**Crystals that contain titanium: calculated mean nearest-neighbour distances**

For 13 crystals that contain titanium, we calculated the mean nearest-neighbour distances using r2SCAN+rVV10 as implemented in VASP, and the results are collected here. Mean atomic masses are taken from the chemical formulas rather than from the calculations.

| crystal | structure | mean atomic mass (u) | mean nearest-neighbour distance (Å) |
|---|---|---|---|
| MgTiO3 | R3m | 24 | 1.872 |
| TiO2 | P2_1/c | 27 | 1.921 |
| Ti2GeO2 | I-4m2 | 40 | 1.984 |
| LaTiNO2 | I2_12_12_1 | 47 | 2.075 |
| ZrHfTi2Nb2N6 | P3m1 | 53 | 2.181 |
| Ba2TiSnO6 | Fm-3m | 54 | 2.167 |
| HfTiNbN3 | P3m1 | 60 | 2.173 |
| Hf2TiS6 | P-31m | 66 | 2.466 |
| TiSe5 | Cmcm | 74 | 2.496 |
| TiMo3 | Fm-3m | 84 | 2.722 |
| Ti4NiPt3Ge4 | P-43m | 94 | 2.490 |
| TiSnTe4 | P-3m1 | 113 | 2.863 |
| TiIr7 | Fm-3m | 174 | 2.721 |

TiSnTe4 shows the largest mean nearest-neighbour distance in the table, at 2.863 Å, while MgTiO3 shows the smallest, at 1.872 Å. As a general tendency, the mean nearest-neighbour distance is larger in crystals whose mean atomic mass is higher. Compare Ba2TiSnO6 and ZrHfTi2Nb2N6: the mean atomic mass is higher for Ba2TiSnO6 (54 u against 53 u), while the mean nearest-neighbour distance of Ba2TiSnO6 is smaller (2.167 Å against 2.181 Å).